### Computed density and volume per atom for a set of crystals of space group Pmma

Listed below are 17 crystals of space group Pmma together with their density and volume per atom, as calculated with PBEsol in Quantum ESPRESSO. The mean atomic mass is included for reference. It comes from the formula, not from the calculations.

| crystal | density (g/cm³) | mean atomic mass (u) | volume per atom (Å³) |
|---|---|---|---|
| MgBe | 1.9 | 17 | 14.58 |
| MgAl | 2.3 | 26 | 18.86 |
| NbVO4 | 3.3 | 35 | 17.58 |
| ScAl2GaO6 | 4.7 | 26 | 9.37 |
| LaAl4Co | 4.8 | 51 | 17.70 |
| TiNbSi4 | 4.9 | 42 | 14.29 |
| ZrGeO4 | 5.1 | 38 | 12.43 |
| Ba2SO | 5.3 | 81 | 25.35 |
| LaYAl2O6 | 6.0 | 38 | 10.48 |
| HfTiO4 | 6.4 | 48 | 12.62 |
| SrCd4Ir | 8.8 | 122 | 22.99 |
| FeCoNi2 | 9.1 | 58 | 10.57 |
| NbAg | 9.9 | 100 | 16.87 |
| ZrHfN2 | 10.7 | 74 | 11.58 |
| TiTaRu2 | 12.1 | 108 | 14.78 |
| RhW | 16.5 | 143 | 14.44 |
| RhIrW2 | 18.9 | 166 | 14.58 |

Of the crystals in the table, RhIrW2 has the highest density, at 18.9 g/cm³, and MgBe the lowest, at 1.9 g/cm³. The mean atomic mass and the density broadly go together: where the mean atomic mass is higher, the density is usually higher as well. Compare LaAl4Co with LaYAl2O6. Although LaAl4Co has the higher mean atomic mass (51 u versus 38 u), its density of 4.8 g/cm³ is lower than that of LaYAl2O6, which is 6.0 g/cm³. Why is LaAl4Co less dense than LaYAl2O6 when its atoms are heavier? They take up more room, 17.70 Å³ per atom against 10.48 Å³, and since density is mass over volume, that settles it.